Crystals of space group P-4m2 that contain fluorine compared by formation energy and volume per atom

For 15 crystals of space group P-4m2 that contain fluorine, formation energy and volume per atom were calculated with PET-MAD-S 1.6, using UPET. The results are collected below. The mean atomic masses were not computed but derived from the formulas.

\begin{tabular}{lrrr}
\hline
crystal & formation energy (eV/atom) & volume per atom (Å³) & mean atomic mass (u) \\
\hline
Cu2NF & -0.227 & 11.473 & 40 \\
Cu2PF & -0.517 & 13.895 & 44 \\
Y3Si2F & -1.240 & 23.650 & 57 \\
La3Si2F & -1.277 & 27.879 & 82 \\
Y3Ge2F & -1.401 & 23.840 & 72 \\
LuSbN2F2 & -1.734 & 12.723 & 60 \\
LuVN2F2 & -2.087 & 11.404 & 49 \\
Ba2HI2F & -2.420 & 29.050 & 91 \\
CsRb3Ag2Bi2F12 & -2.473 & 19.949 & 63 \\
Cs3RbAg2Bi2F12 & -2.493 & 20.314 & 67 \\
LuTaN2F2 & -2.494 & 11.873 & 70 \\
ZrHfN2F2 & -2.612 & 11.423 & 56 \\
Ba2Hf2N3F3 & -2.613 & 15.486 & 73 \\
Sr2CdSe2F2 & -2.731 & 22.389 & 69 \\
Ba2CdSe2F2 & -2.733 & 25.098 & 83 \\
\hline
\end{tabular}

The volume per atom ranges from 11.404 Å³ for LuVN2F2 to 29.050 Å³ for Ba2HI2F. Most crystals with a larger volume per atom also have a higher mean atomic mass, with some exceptions. Compare Y3Si2F and LuTaN2F2. With 23.650 Å³, the volume per atom of Y3Si2F is larger than the 11.873 Å³ of LuTaN2F2, yet its mean atomic mass, 57 u, is lower than 70 u. The mean volume per atom is 12.397 Å³ among the 6 crystals that contain nitrogen and 22.896 Å³ among the others.